This table gives 12 films that contain cobalt and their density of states near the Fermi level and work function. All values come from PBE calculations run in SIESTA 5.4.2. All structures were first relaxed with PBEsol. The values were then calculated on these structures.

| crystal | crystal structure | film | DOS within 0.2 eV of the Fermi level (states/eV per atom) | work function (eV) |
|---|---|---|---|---|
| Ti2AlCo2Ir(010) | Amm2 | 3.8 Å | 0.7 | 3.7 |
| FeCo(10-10) | R-3m | 5.0 Å | 1.2 | 4.1 |
| CoCu3Sn4(10-10) | P-3m1 | 3.5 Å | 0.6 | 4.2 |
| CoCu(11-20) | WC type | 6.1 Å | 1.1 | 4.2 |
| HfCoNiSi2(100) | I-4m2 | 5.5 Å | 1.0 | 4.3 |
| Ti2CoPtSi2(010) | P2_1/m | 3.7 Å | 0.7 | 4.4 |
| CoNiSiGe(010) | P2_1/m | 4.9 Å | 0.7 | 4.4 |
| CoRh(10-11) | R-3m | 9.0 Å | 1.5 | 4.5 |
| Co3NiSi4(001) | – | 9 Å, Ni at the surface | 0.5 | 4.5 |
| Al2CoRu(110) | Heusler | 8.2 Å | 0.9 | 4.6 |
| CoNiSi2(100) | P2_1 | 8.8 Å | 0.6 | 4.8 |
| CoNiB2(100) | P2_1/m | 3.7 Å | 0.9 | 4.9 |

No clear link between the density of states near the Fermi level and the work function appears in these data. The mean work function is 4.6 eV for the 5 crystals that contain nickel. It is 4.2 eV for the rest.